The table lists work function, mean nearest-neighbour distance, energy above the bulk and maximum atomic spin moment for 7 single layers that contain iodine, calculated at the rev-vdW-DF2 level with VASP 6.6.1.

```
crystal    work function (eV)  mean nearest-neighbour distance (Å)  energy above the bulk (J/m²)  max. spin moment of an atom (μB)
CoI2O8                    8.1                               1.8274                         0.226                              0.08
LiFeI4                    5.9                               2.7730                         0.254                              3.43
FeCuI4                    5.5                               2.7286                         0.247                              3.41
FeI2                      5.1                               2.8030                         0.248                              3.36
CoNiI4                    5.0                               2.6564                         0.269                              1.15
MnBi2P2I2                 4.9                               2.8869                         0.273                              4.07
CoI2                      4.8                               2.6476                         0.292                              0.89
```

The work function ranges from 4.8 eV for CoI2 to 8.1 eV for CoI2O8. Where the energy above the bulk is higher, the work function is mostly smaller. Compare LiFeI4 with FeCuI4: the energy above the bulk is 0.254 J/m² against 0.247 J/m², while the work function is 5.9 eV against 5.5 eV, so the work function of LiFeI4 is larger despite its higher energy above the bulk.